# Calculated mean nearest-neighbour distance, band gap and density of crystals that contain selenium

The table lists the mean nearest-neighbour distance, band gap and density of 10 crystals that contain selenium, calculated with LDA in CP2K 2026.2. Mean atomic masses follow directly from the formulas and are not calculation results.

```
crystal          structure  mean nearest-neighbour distance (Å)  band gap (eV)  density (g/cm³)  mean atomic mass (u)
MnHSe2                Cmcm                               2.1027           0.00            5.187                    53
Ga4SeS3                 Cm                               2.3322           1.19            4.414                    57
MnCoSe        half-Heusler                               2.3754           0.00            7.759                    64
Mo2SeS3               C2/m                               2.4032           0.63            5.766                    61
GaSe                P6_3mc                               2.4278           0.76            5.198                    74
Hg4TeSe3             P-43m                               2.6636           0.00            8.198                   146
Ge7TeSe6              C2/m                               2.7570           0.00            6.082                    79
CdSn5Se6              Cmm2                               2.8156           0.00            6.336                    98
MgSnTeSe            P4/mmm                               2.9398           0.00            5.618                    87
Sn2Pb3Te3SeS            C2                               2.9802           0.00            7.759                   135
```

Ga4SeS3 sits at the bottom of the density range with 4.414 g/cm³, and Hg4TeSe3 at the top with 8.198 g/cm³. A higher density mostly goes with a higher mean atomic mass, though not in every case. Exceptions exist. One is MnCoSe, whose density of 7.759 g/cm³ is higher than the 5.618 g/cm³ of MgSnTeSe, while its mean atomic mass of 64 u is lower than the 87 u of MgSnTeSe. MgSnTeSe is less dense than MnCoSe even though its atoms are heavier. The reason is that they take up more room, with a volume per atom of 25.8 Å³ against 13.8 Å³. The same kind of exception is seen for Mo2SeS3 relative to GaSe. The density of Mo2SeS3 is higher at 5.766 g/cm³ versus 5.198 g/cm³, yet its mean atomic mass of 61 u is lower than the 74 u found for GaSe. Although the atoms of GaSe are heavier, its density is below that of Mo2SeS3. Its volume per atom of 23.7 Å³, compared with 17.6 Å³ for Mo2SeS3, accounts for this. The mean density is 6.914 g/cm³ among the 4 crystals that contain tellurium and 5.777 g/cm³ among the rest.